**Point defects in crystals that contain palladium: change in volume per atom and density of states near the Fermi level**

Here 6 point defects in crystals that contain palladium are set side by side by their change in volume per atom and density of states near the Fermi level. Every value was computed with WC using SIESTA 5.4.2.

```
crystal,crystal structure,defect,change in volume (%),DOS within 0.4 eV of the Fermi level (states/eV per atom)
TiNi2PdSi4,Pm,25% Al,1.4,0.60
SrPd2,cubic Laves,"Co-doped, cell of 24 atoms",-1.2,0.57
BaPd2As2,P4/mmm,25% Sb,4.7,0.48
SrPd2As2,P4/mmm,25% In,6.2,0.38
Ba2Pd4BiAs3,I4mm,25% Cu,-0.8,0.37
PdPt3Si2Ge2,Pm,12.5% Ga,-0.3,0.25
```

The largest change in volume per atom in the table belongs to SrPd2As2 with 25% In, at 6.2 %, while Co-doped SrPd2 sits at the other end with -1.2 %. The change in volume per atom and the density of states near the Fermi level show no clear connection in this table. Averaged over the 3 crystals that contain arsenic, the change in volume per atom comes to 3.4 %. The remaining crystals average 0.0 %.